Here you find 10 elemental crystals. For each of them, the volume per atom, c-axis product of resistivity and mean free path and basal-plane Drude plasma energy were calculated with PW91 in VASP 6.6.1, and the table shows the results. Keep in mind that PW91 usually overestimates volumes a little, so the densities come out slightly low.

```json
[
  {"crystal": "Al", "structure": "I4_1/amd", "volume per atom (Å³)": 19.28, "c-axis product of resistivity and mean free path (×10⁻¹⁶ Ω m²)": 4.3, "basal-plane Drude plasma energy (eV)": 11.91},
  {"crystal": "Si", "structure": "I4_1/amd", "volume per atom (Å³)": 15.46, "c-axis product of resistivity and mean free path (×10⁻¹⁶ Ω m²)": 6.3, "basal-plane Drude plasma energy (eV)": 10.34},
  {"crystal": "Sn", "structure": "I4_1/amd", "volume per atom (Å³)": 28.43, "c-axis product of resistivity and mean free path (×10⁻¹⁶ Ω m²)": 9.7, "basal-plane Drude plasma energy (eV)": 9.20},
  {"crystal": "Mg", "structure": "hcp", "volume per atom (Å³)": 22.87, "c-axis product of resistivity and mean free path (×10⁻¹⁶ Ω m²)": 8.8, "basal-plane Drude plasma energy (eV)": 7.51},
  {"crystal": "Li", "structure": "hcp", "volume per atom (Å³)": 20.27, "c-axis product of resistivity and mean free path (×10⁻¹⁶ Ω m²)": 9.3, "basal-plane Drude plasma energy (eV)": 6.39},
  {"crystal": "Be", "structure": "hcp", "volume per atom (Å³)": 7.91, "c-axis product of resistivity and mean free path (×10⁻¹⁶ Ω m²)": 25.2, "basal-plane Drude plasma energy (eV)": 6.07},
  {"crystal": "Hf", "structure": "hcp", "volume per atom (Å³)": 22.41, "c-axis product of resistivity and mean free path (×10⁻¹⁶ Ω m²)": 11.7, "basal-plane Drude plasma energy (eV)": 4.09},
  {"crystal": "Zr", "structure": "hcp", "volume per atom (Å³)": 23.34, "c-axis product of resistivity and mean free path (×10⁻¹⁶ Ω m²)": 10.3, "basal-plane Drude plasma energy (eV)": 3.81},
  {"crystal": "Ti", "structure": "hcp", "volume per atom (Å³)": 17.23, "c-axis product of resistivity and mean free path (×10⁻¹⁶ Ω m²)": 10.1, "basal-plane Drude plasma energy (eV)": 3.81},
  {"crystal": "Sc", "structure": "hcp", "volume per atom (Å³)": 24.45, "c-axis product of resistivity and mean free path (×10⁻¹⁶ Ω m²)": 5.1, "basal-plane Drude plasma energy (eV)": 3.13}
]
```

The largest volume per atom in the table belongs to Sn and the smallest volume per atom to Be. For these crystals, knowing the basal-plane Drude plasma energy tells you little about the volume per atom.